# Calculated minimum direct gap, mean nearest-neighbour distance and lattice parameter c of crystals of space group R3m that contain selenium

The table below lists the minimum direct gap, mean nearest-neighbour distance and lattice parameter c of 8 crystals of space group R3m that contain selenium, as calculated with PBEsol+D3 in GPAW 26.7.0.

\begin{tabular}{lrrr}
\hline
crystal & minimum direct gap (eV) & mean nearest-neighbour distance (Å) & c (Å) \\
\hline
BiSbTeSe2 & 0.220 & 2.886 & 28.0221 \\
BiAsTeSe2 & 0.286 & 2.789 & 27.5102 \\
InBiTeSe2 & 1.048 & 2.826 & 27.4057 \\
InSe & 0.285 & 2.627 & 24.2944 \\
Ga2TeSe & 0.247 & 2.490 & 24.0208 \\
In2SeS & 0.496 & 2.567 & 23.8546 \\
GaInSe2 & 0.305 & 2.541 & 23.8343 \\
Al2SeS & 2.339 & 2.375 & 23.7222 \\
\hline
\end{tabular}

In general, a larger mean nearest-neighbour distance goes along with a larger lattice parameter c in these crystals, with some exceptions. Not every pair fits the tendency. The mean nearest-neighbour distance of InBiTeSe2 (2.826 Å) is larger than that of BiAsTeSe2 (2.789 Å), but the lattice parameter c of InBiTeSe2, 27.4057 Å, is smaller than the 27.5102 Å found for BiAsTeSe2. Looking at the mean nearest-neighbour distance column, BiSbTeSe2 stands at the top with 2.886 Å, whereas Al2SeS, at 2.375 Å, has the smallest mean nearest-neighbour distance of the table.

The calculations say nothing about whether each of these crystals can be made, and a number of them exist only on paper.